For 10 crystals of four elements, the elastic constant C11, elastic constant C44 and maximum zone-centre phonon frequency without LO shift were calculated with PET-OMAD-S using UPET, and the results are collected below.

```
crystal,structure,C11 (GPa),C44 (GPa),"max. phonon at Γ, no LO shift (cm⁻¹)"
In4SbAs2P,P-42m,74.0,32.72,285.71
YCuAsP,P4/nmm,198.0,50.12,294.05
Li2PbSbN,P4/mmm,73.0,11.51,354.46
Al2In2Sb3P,P3m1,84.5,21.65,403.17
LuBi2IO4,P4/mmm,175.8,24.42,490.03
BeCd3Se2S2,P3m1,76.8,16.15,564.80
ZrHf2C2N,P-3m1,446.6,183.38,643.55
VWAsC,R3m,305.3,53.55,701.95
Al3Ga3WO12,R3,335.4,125.44,859.94
Li4BN2Cl,P4/mmm,72.8,0.03,1656.36
```

ZrHf2C2N has the highest elastic constant C44 in the table, at 183.38 GPa, and Li4BN2Cl the lowest, at 0.03 GPa. Crystals with a higher elastic constant C11 mostly have a higher elastic constant C44 as well. Al2In2Sb3P and In4SbAs2P go against this: Al2In2Sb3P has an elastic constant C11 of 84.5 GPa and In4SbAs2P one of 74.0 GPa, but the elastic constant C44 is 21.65 GPa for Al2In2Sb3P and 32.72 GPa for In4SbAs2P, so that of Al2In2Sb3P is lower.

Keep in mind that these calculations say nothing about whether each crystal can be made. Some are known only from calculations.